This table gives 8 crystals of space group P2_1/m that contain phosphorus and their band gap and volume per atom. All values come from r2SCAN calculations run in VASP.

| crystal | band gap (eV) | volume per atom (Å³) |
|---|---|---|
| Ag3SiP7 | 0.6 | 18.69 |
| GeSn2P4 | 0.0 | 27.37 |
| SiGe2P4 | 0.0 | 22.81 |
| Th2P2SeS | 0.0 | 22.60 |
| Na2ScPCO7 | 5.0 | 13.04 |
| Ag3SnP7 | 0.7 | 20.02 |
| Na3MnPCO7 | 2.9 | 11.75 |
| Ag3PbP7 | 0.8 | 20.92 |

Crystals with a larger band gap mostly have a smaller volume per atom. Compare Ag3PbP7 and Ag3SiP7. The band gap is 0.8 eV for Ag3PbP7 and 0.6 eV for Ag3SiP7. The volume per atom is 20.92 Å³ for Ag3PbP7 and 18.69 Å³ for Ag3SiP7. So Ag3PbP7 has the larger band gap but the larger volume per atom.